Calculations with r2SCAN in the unnamed plane-wave code supply the band gap, lattice parameter a and density of the 11 crystals with the zinc-blende structure gathered in the following table.

| crystal | band gap (eV) | a (Å) | density (g/cm³) |
|---|---|---|---|
| BN | 5.0 | 3.61 | 3.5 |
| GaN | 2.2 | 4.50 | 6.1 |
| BiB | 0.4 | 5.49 | 8.8 |
| SrO | 2.9 | 5.58 | 4.0 |
| ZnSe | 1.9 | 5.67 | 5.3 |
| CdS | 1.5 | 5.88 | 4.7 |
| InP | 1.0 | 5.91 | 4.7 |
| HgS | 0.0 | 5.93 | 7.4 |
| ZnTe | 1.8 | 6.11 | 5.6 |
| CdSe | 1.0 | 6.13 | 5.5 |
| NaCl | 5.5 | 6.18 | 1.6 |

Judging from this table, the lattice parameter a says little about the band gap. ZnTe and NaCl have nearly the same lattice parameter a (6.11 Å and 6.18 Å) but clearly different band gaps (1.8 eV and 5.5 eV). Of the crystals listed, NaCl has the largest lattice parameter a, 6.18 Å, and BN the smallest, 3.61 Å.